Overview of maximum gap near the Fermi level and maximum atomic spin moment in point defects in crystals that contain oxygen

Below are the maximum gap near the Fermi level and maximum atomic spin moment of 8 point defects in crystals that contain oxygen. All values come from PBEsol calculations run in the unnamed code.

| crystal | crystal structure | defect | max. gap near the Fermi level (eV) | max. spin moment of an atom (μB) |
|---|---|---|---|---|
| Si2N2O | Cmc2_1 | 25% Sb | 2.227 | 0.312 |
| NbVO5 | Cc | 3.33% N | 1.022 | 0.489 |
| HfO2 | P2_1/c | Br-doped, cell of 24 atoms | 3.139 | 0.159 |
| HfSiO4 | I4_1/amd | Ru-doped, cell of 48 atoms | 1.569 | 2.441 |
| LaAlO3 | R-3c | 12.5% Ru | 2.057 | 0.609 |
| BaGeB2O6 | R-3 | Al-doped, cell of 70 atoms | 4.013 | 0.070 |
| NiO | R-3m | S-doped, cell of 28 atoms | 0.450 | 1.301 |
| SiO2 | P3_221 | 16.7% Au | 2.304 | 0.215 |

In general, a larger maximum atomic spin moment goes with a smaller maximum gap near the Fermi level in this table. Compare Ru-doped HfSiO4 and NbVO5 with 3.33% N: the maximum atomic spin moment is 2.441 μB for Ru-doped HfSiO4 and 0.489 μB for NbVO5 with 3.33% N, so Ru-doped HfSiO4 has the larger maximum atomic spin moment. Its maximum gap near the Fermi level is nevertheless larger, at 1.569 eV against 1.022 eV. Of the crystals in the table, Ru-doped HfSiO4 has the largest maximum atomic spin moment, at 2.441 μB, and Al-doped BaGeB2O6 has the smallest maximum atomic spin moment, at 0.070 μB.